# Lattice parameter a and band gap for crystals of space group I-42d that contain selenium

The table below lists the lattice parameter a and band gap of 9 crystals of space group I-42d that contain selenium. All values were calculated with PBE in the unnamed code.

```
crystal  a (Å)  band gap (eV)
AlCuSe2   5.65           0.84
GaCuSe2   5.67           0.00
SiSe2     5.98           2.44
AlAgSe2   6.03           1.10
LiInSe2   6.04           1.57
GaAgSe2   6.05           0.22
InAgSe2   6.19           0.00
HfSe2     6.27           2.00
KInSe2    7.56           1.41
```

Of all the crystals in the table, KInSe2 has the largest lattice parameter a, 7.56 Å, and AlCuSe2 has the smallest, 5.65 Å. If you compare the band gap with the lattice parameter a, no clear pattern shows up in this table. If you take only the 3 crystals that contain indium, their lattice parameter a averages 6.60 Å, compared with 5.94 Å for the rest.